A table of electron affinity, mean nearest-neighbour distance, ionisation energy and minimum direct gap for films with (001) faces

Here are the electron affinity, mean nearest-neighbour distance, ionisation energy and minimum direct gap I calculated for 8 films with (001) faces, using PBEsol as implemented in GPAW.

\begin{tabular}{lrrrrrr}
\hline
crystal & crystal structure & film & electron affinity (eV) & mean nearest-neighbour distance (Å) & ionisation energy (eV) & minimum direct gap (eV) \\
\hline
LiCl(001) & rock salt & 12.7 Å & 1.14 & 2.50 & 7.0 & 5.940 \\
BaCl2(001) & Pnma & 4.7 Å & 2.08 & 3.01 & 7.8 & 5.826 \\
CaBr2(001) & Pnnm & 4.3 Å & 2.59 & 2.77 & 7.4 & 4.828 \\
CsCl(001) & rock salt & 10.3 Å & 1.10 & 3.42 & 5.8 & 4.745 \\
TiGeO4(001) & P2\_1/c & 9.8 Å & 4.87 & 1.85 & 6.9 & 1.987 \\
TiO2(001) & I4\_1/amd & 7.2 Å & 4.70 & 1.93 & 6.3 & 1.903 \\
YN(001) & rock salt & 4.9 Å & 2.42 & 2.24 & 2.9 & 0.529 \\
Os3Te2Se4(001) & – & 9 Å, Te at the surface & 4.37 & 2.42 & 4.6 & 0.277 \\
\hline
\end{tabular}

The mean nearest-neighbour distance and the electron affinity broadly run against each other here, so that a larger mean nearest-neighbour distance usually comes with a smaller electron affinity. An example that does not follow the pattern is BaCl2(001), whose mean nearest-neighbour distance of 3.01 Å exceeds the 2.50 Å of LiCl(001), while the electron affinity of BaCl2(001) (2.08 eV) is larger than that of LiCl(001) (1.14 eV). The mean nearest-neighbour distance ranges from 1.85 Å for TiGeO4(001) up to 3.42 Å for CsCl(001).